The table below lists the density and volume per atom of 12 crystals that contain yttrium, which I calculated with PW91 in SIESTA 5.4.2. I derived the mean atomic mass from each formula. It is not an output of the calculations.

| crystal | density (g/cm³) | mean atomic mass (u) | volume per atom (Å³) |
|---|---|---|---|
| YZn (CsCl type) | 5.699 | 77.14 | 22.479 |
| Y2TaSbO8 (P2) | 6.613 | 50.71 | 12.732 |
| YPtBi (half-Heusler) | 10.665 | 164.32 | 25.585 |
| YScN2 (C2/m) | 5.090 | 40.47 | 13.204 |
| YCu5 (P6/mmm) | 7.573 | 67.77 | 14.860 |
| YIn3N4 (R-3m) | 7.434 | 61.17 | 13.665 |
| Lu2YScO6 (R32) | 6.902 | 57.98 | 13.949 |
| Lu2YAlO6 (R32) | 6.816 | 56.18 | 13.688 |
| YAl3N4 (Cmmm) | 4.577 | 28.23 | 10.244 |
| LiYTi2O6 (Pmn2_1) | 4.338 | 28.76 | 11.007 |
| Y2AlInN4 (P3m1) | 4.873 | 46.96 | 16.000 |
| YAlO3 (R-3c) | 5.228 | 32.78 | 10.412 |

Mean atomic mass and volume per atom broadly move together. Most crystals with a higher mean atomic mass also have a larger volume per atom. I find that YIn3N4 and Y2AlInN4 break the tendency. YIn3N4 has the higher mean atomic mass (61.17 u to 46.96 u), while its volume per atom, 13.665 Å³, is smaller than that of Y2AlInN4, 16.000 Å³. No crystal in the table exceeds YPtBi in volume per atom (25.585 Å³), and none falls below YAl3N4 (10.244 Å³).